Calculated degree of spin polarisation near the Fermi level and Fermi velocity of crystals of two elements

Calculations with LDA (VWN) in FLEUR MaX-R8.1 gave the degree of spin polarisation near the Fermi level and Fermi velocity of 8 crystals of two elements. The table below shows the results. Structure relaxation was done earlier, with PBE.

\begin{tabular}{lrrr}
\hline
crystal & structure & degree of spin polarisation (\%) & mean Fermi velocity (×10⁵ m/s) \\
\hline
NdTe & rock salt & 96.63 & 0.3 \\
Ni3Pt & Cu3Au type & 62.03 & 2.4 \\
FeNi & CsCl type & 79.10 & 2.5 \\
FeSb & NiAs type & 42.60 & 2.9 \\
MnNi & P4/mmm & 61.11 & 3.5 \\
MnNi & CsCl type & 61.72 & 3.5 \\
FeNi & P4/mmm & 39.53 & 4.3 \\
MnGa & P4/mmm & 28.77 & 4.7 \\
\hline
\end{tabular}

- The Fermi velocity and the degree of spin polarisation near the Fermi level tend to move in opposite directions. A higher Fermi velocity usually goes with a lower degree of spin polarisation near the Fermi level.
- MnNi (CsCl type) goes against this tendency when set beside FeSb. Its Fermi velocity is higher (3.5 ×10⁵ m/s against 2.9 ×10⁵ m/s). Its degree of spin polarisation near the Fermi level is higher (61.72 % against 42.60 %).
- The lowest degree of spin polarisation near the Fermi level is found for MnGa, with 28.77 %. The highest is found for NdTe, with 96.63 %.